Maximum shift of a host atom and defect formation energy for a set of point defects in crystals that contain hafnium

For 10 point defects in crystals that contain hafnium, we collect here the maximum shift of a host atom and defect formation energy as obtained from MACE-MPA-0+D3(BJ) calculations carried out in MACE.

```
crystal,crystal structure,defect,max. shift of a host atom (Å),defect formation energy (eV)
HfO2,CdI2 type,"Hf interstitial, cell of 28 atoms",2.049,9.940
Hf3TiO8,C222,"O vacancy (site 2 of 3), cell of 35 atoms",0.162,6.184
HfS2,CdI2 type,"S interstitial, −3% biaxial strain in the (0001) plane, cell of 28 atoms",1.045,4.153
ZrHf3Se3S5,Pm,"S vacancy (site 2 of 5), cell of 23 atoms",0.138,3.877
ZrHfSe3S,P3m1,"Se vacancy (site 1 of 3), cell of 23 atoms",0.128,3.222
ZrHf3O8,I-42m,"H interstitial, cell of 25 atoms",0.485,0.626
ZrHf2S6,C2/m,"H interstitial, cell of 28 atoms",0.130,0.118
Zr3Hf3N8,Imm2,"Hf interstitial, cell of 29 atoms",1.475,-0.952
Hf3SeS5,P3m1,"Hf interstitial, cell of 37 atoms",0.277,-1.843
ZrHfGe2O8,I-4,"Hf-on-Ge antisite (site 2 of 2), cell of 24 atoms",0.185,-4.919
```

At one end of the range stands the Hf interstitial in HfO2, with a maximum shift of a host atom of 2.049 Å, and at the other the Se vacancy in ZrHfSe3S, with 0.128 Å. Knowing the maximum shift of a host atom of a crystal in this set says little about its defect formation energy. For the 3 entries that contain selenium, the mean maximum shift of a host atom comes to 0.181 Å. The other entries average 0.790 Å. All defects are taken to be neutral, with energies given for exchange of atoms with the pure elements.